### Density and formation energy across crystals of space group P3m1

This table holds calculated values of the density and formation energy for 11 crystals of space group P3m1. The calculations were done in VASP 6.6.1 at the PBEsol level. The mean atomic mass is simply worked out from the formula, so it is not a result of the calculations.

| crystal | density (g/cm³) | mean atomic mass (u) | formation energy (eV/atom) |
|---|---|---|---|
| MgCdAsCl | 3.714 | 61.77 | -0.53 |
| YSc4BN6 | 3.756 | 30.30 | -1.40 |
| Al3Ga3PN5 | 4.432 | 32.59 | -0.79 |
| Al3In3Sb4P2 | 4.692 | 81.20 | -0.14 |
| Al3Ga2InN6 | 5.021 | 34.94 | -0.91 |
| AlInBN3 | 5.130 | 32.44 | -0.46 |
| AlIn4BAs6 | 5.262 | 78.88 | -0.01 |
| TaSi5SnC5 | 5.502 | 41.68 | 0.18 |
| Be2BiI | 5.765 | 88.48 | 0.23 |
| HgPb5TeSe5 | 6.993 | 146.59 | -0.32 |
| InTlBi2 | 7.829 | 184.29 | 0.17 |

For the formation energy, the two extremes are Be2BiI, at 0.23 eV/atom, and YSc4BN6, at -1.40 eV/atom. Crystals with a higher density mostly have a higher formation energy as well, although this is a tendency rather than a strict rule. An exception appears with Al3Ga2InN6 and MgCdAsCl. The formation energy of Al3Ga2InN6 is lower (-0.91 eV/atom, against -0.53 eV/atom for MgCdAsCl), even though Al3Ga2InN6 has the higher density (5.021 g/cm³, against 3.714 g/cm³). MgCdAsCl and YSc4BN6 have nearly the same density (3.714 g/cm³ and 3.756 g/cm³), yet their values of formation energy differ clearly: -0.53 eV/atom against -1.40 eV/atom.